## Results on surface energy and band gap for films that contain tellurium

For 17 films that contain tellurium, surface energy and band gap were calculated with VASP 6.6.1 at the PBE level, and the results are collected below.

```
crystal	crystal structure	film	surface energy (J/m²)	band gap (eV)
Sb4Te3S3(010)	C2/m	4.1 Å	0.078	1.60
Pb5TeS4(11-20)	R-3m	6.5 Å	0.477	0.00
Cs2TeCl6(111)	Fm-3m	12.5 Å	0.050	2.83
Y2Te2O(11-20)	P-6m2	6.0 Å	0.443	0.72
Na2Au2TeSe(010)	Amm2	9.3 Å	0.042	1.99
CdTe(10-10)	P3_221	9.3 Å	0.272	0.63
InCuTe2(010)	C2/m	6.2 Å	0.320	0.00
SnPb4Te4Se(11-20)	R3m	9.1 Å	0.210	0.89
NaBiTeSe(11-20)	R3m	4.4 Å	0.208	1.71
TaTe4(100)	P4/mcc	19.8 Å	0.096	0.00
GeSnSb2Te5(010)	Cm	9.3 Å	0.177	0.00
Bi2Sb2Te5Se(010)	Cm	8.6 Å	0.253	0.91
Hg5Te3Se2(11-20)	R3m	9.2 Å	0.081	0.65
Rb2TeCl6(111)	Fm-3m	18.3 Å	0.044	2.70
HgTe(10-10)	P3_221	11.0 Å	0.128	0.87
Nb3Te4(0001)	P6_3/m	5.5 Å	0.679	0.00
AuSbTe2(11-20)	R3m	8.3 Å	0.274	0.00
```

Where the surface energy is higher, the band gap is usually smaller. Against this trend, Y2Te2O(11-20) has a higher surface energy than TaTe4(100) (0.443 J/m² and 0.096 J/m²), but its band gap of 0.72 eV is larger than the 0.00 eV of TaTe4(100). For surface energy, the range runs from 0.042 J/m² for Na2Au2TeSe(010) up to 0.679 J/m² for Nb3Te4(0001).